Computed values of distance to the site's neighbours and change in volume per atom for point defects in crystals that contain tin

Listed below are 15 point defects in crystals that contain tin with their distance to the site's neighbours and change in volume per atom. The values were calculated in the unnamed code at the PBEsol level.

| crystal | crystal structure | defect | mean distance to neighbours (Å) | change in volume (%) |
|---|---|---|---|---|
| Au5Sn | R32 | Pb-doped, cell of 24 atoms | 2.99 | 0.9 |
| Sn | diamond | Pb-doped, cell of 32 atoms | 2.89 | 0.6 |
| Cu2HgSnTe4 | I-42m | Bi-doped, cell of 32 atoms | 2.96 | 0.9 |
| ZnSnP2 | I-42d | Y-doped, cell of 32 atoms | 2.66 | 1.1 |
| Cu2ZnSnSe4 | I-42m | B-doped, cell of 32 atoms | 2.12 | −4.8 |
| Cu2ZnSnS4 | I-4 | Y-doped, cell of 32 atoms | 2.57 | 0.9 |
| Ge2Sn3 | Cm | In-doped, cell of 30 atoms | 3.10 | −0.2 |
| ZnSnSb2 | I-42d | Al-doped, cell of 40 atoms | 2.67 | −1.5 |
| Si4Ge5Sn | R3m | Ga-doped, cell of 40 atoms | 2.42 | 0.2 |
| Si3Ge3SnC | Pmm2 | N-doped, cell of 32 atoms | 2.14 | 0.7 |
| SrSnO3 | Pnma | 25% In | 2.14 | 1.9 |
| BaSn3S4 | Pm | In-doped, cell of 32 atoms | 2.62 | −0.2 |
| SnPb4TeSe4 | Cm | Al-doped, cell of 30 atoms | 2.67 | −2.4 |
| SiGe2Sn | P3m1 | Ga-doped, cell of 32 atoms | 2.45 | 0.3 |
| SnO2 | Pbcn | As-doped, cell of 24 atoms | 2.29 | 8.8 |

Of the crystals in the table, As-doped SnO2 had the largest change in volume per atom, at 8.8 %, and B-doped Cu2ZnSnSe4 the smallest, at −4.8 %. The change in volume per atom and the distance to the site's neighbours appeared unrelated across the table.